### A comparison of point defects in crystals that contain silicon by maximum shift of a host atom and defect formation energy

In the table I have put together the maximum shift of a host atom and defect formation energy of 6 point defects in crystals that contain silicon. I calculated every value myself in CP2K at the PBE+D3 level.

\begin{tabular}{lrrrr}
\hline
crystal & crystal structure & defect & max. shift of a host atom (Å) & defect formation energy (eV) \\
\hline
SiGeSn2O8 & C2 & Li interstitial, cell of 25 atoms & 0.5 & -2.386 \\
Si2GeC & R3m & C-on-Ge antisite, cell of 28 atoms & 0.3 & -0.747 \\
CdSiAs2 & R3m & Si vacancy, cell of 27 atoms & 2.1 & -0.339 \\
SiSnSe2S2 & Pm & Se interstitial, cell of 25 atoms & 0.7 & 0.794 \\
SiGeO4 & Pc & O vacancy (site 1 of 4), cell of 23 atoms & 0.6 & 3.592 \\
Si2SnO6 & C2 & O vacancy (site 2 of 3), cell of 35 atoms & 0.4 & 5.051 \\
\hline
\end{tabular}

I found the highest defect formation energy for the O vacancy in Si2SnO6, at 5.051 eV, while the lowest belongs to the Li interstitial in SiGeSn2O8, at -2.386 eV. I could not find any clear relation between the defect formation energy and the maximum shift of a host atom in this table. Here the defects carry no charge, and their energies assume that atoms are exchanged with the pure elements.